We calculated the maximum gap near the Fermi level and maximum atomic spin moment of 6 lutetium-doped crystals with PBEsol in the unnamed plane-wave code. The table reports the results.

```
crystal    crystal structure                      defect  max. gap near the Fermi level (eV)  max. spin moment of an atom (μB)
TiO2                I4_1/amd  Lu-doped, cell of 30 atoms                               2.142                             0.102
MgO2                    Pa-3  Lu-doped, cell of 48 atoms                               2.795                             0.069
Sr2GeS4               P2_1/m  Lu-doped, cell of 28 atoms                               1.069                             0.163
Sr3V2O8                 R-3m  Lu-doped, cell of 26 atoms                               3.375                             0.558
WO3                   P4/ncc  Lu-doped, cell of 32 atoms                               0.344                             0.713
BaLa2MnS5             I4/mcm  Lu-doped, cell of 36 atoms                               0.211                             3.825
```

On the whole, the crystals with the larger maximum atomic spin moment are those with the smaller maximum gap near the Fermi level. The tendency does not hold for Lu-doped Sr3V2O8 and Lu-doped TiO2. Although the maximum atomic spin moment is larger for Lu-doped Sr3V2O8, at 0.558 μB compared with 0.102 μB, its maximum gap near the Fermi level of 3.375 eV is larger than the 2.142 eV of Lu-doped TiO2. At 3.825 μB, the maximum atomic spin moment of Lu-doped BaLa2MnS5 is the largest in the table. At the other end stands Lu-doped MgO2, with 0.069 μB.